The 6 crystals that contain silicon in the table below are compared by their band gap and Poisson's ratio. Every entry is a calculated value, obtained with RPBE as implemented in GPAW.

```
crystal                band gap (eV)  Poisson's ratio
NiSi2 (fluorite)                0.00            0.350
HfPtSi (half-Heusler)           1.20            0.320
SiGeSn2 (P-4m2)                 0.00            0.225
Si3As4 (P-43m)                  0.53            0.215
SiSn (zinc blende)              0.30            0.213
SiGe (P-6m2)                    0.36            0.201
```

The Poisson's ratio does not appear to follow the band gap in any recognisable way here. The highest Poisson's ratio in the table belongs to NiSi2 (0.350), the lowest to SiGe (0.201).